## Calculated Debye temperature, bulk modulus and longitudinal speed of sound of crystals of space group P-6m2

This page gathers Debye temperature, bulk modulus and longitudinal speed of sound for 14 crystals of space group P-6m2. None of these numbers are measured. They come from MACE-MPA-0 calculations run in MACE 0.3.16.

| crystal | elastic Debye temperature (K) | bulk modulus (GPa) | longitudinal speed of sound (km/s) |
|---|---|---|---|
| Zn2TeSe | 139.93 | 62 | 3.4 |
| Y2Te2Se | 186.07 | 41 | 3.7 |
| InCu6Sn | 271.22 | 106 | 4.1 |
| GdGaGe | 288.64 | 76 | 4.2 |
| Ni3CuSn2 | 233.00 | 130 | 4.2 |
| In2Ni3Cu | 304.44 | 95 | 4.4 |
| Cu6PtRh | 297.60 | 153 | 4.4 |
| La2FeBiO6 | 326.38 | 121 | 5.2 |
| Ni3Pd | 409.36 | 194 | 5.6 |
| Co2NiPd | 451.79 | 204 | 5.9 |
| Fe2SiGe | 516.99 | 155 | 6.5 |
| ZrTaN2 | 546.79 | 293 | 6.7 |
| Al2InCuO4 | 553.14 | 144 | 6.7 |
| Zr3MoN4 | 587.12 | 224 | 7.2 |

Among these crystals, ZrTaN2 has the highest bulk modulus (293 GPa) and Y2Te2Se the lowest (41 GPa). If you compare pairs of crystals, the one with the higher bulk modulus mostly also has the higher longitudinal speed of sound. Not every pair follows this. For Ni3Pd the bulk modulus is 194 GPa and the longitudinal speed of sound is 5.6 km/s. For Al2InCuO4 they are 144 GPa and 6.7 km/s. So the higher bulk modulus here comes with the lower longitudinal speed of sound. Another exception is Ni3CuSn2: it has a higher bulk modulus than In2Ni3Cu (130 GPa versus 95 GPa), but its longitudinal speed of sound is lower (4.2 km/s versus 4.4 km/s).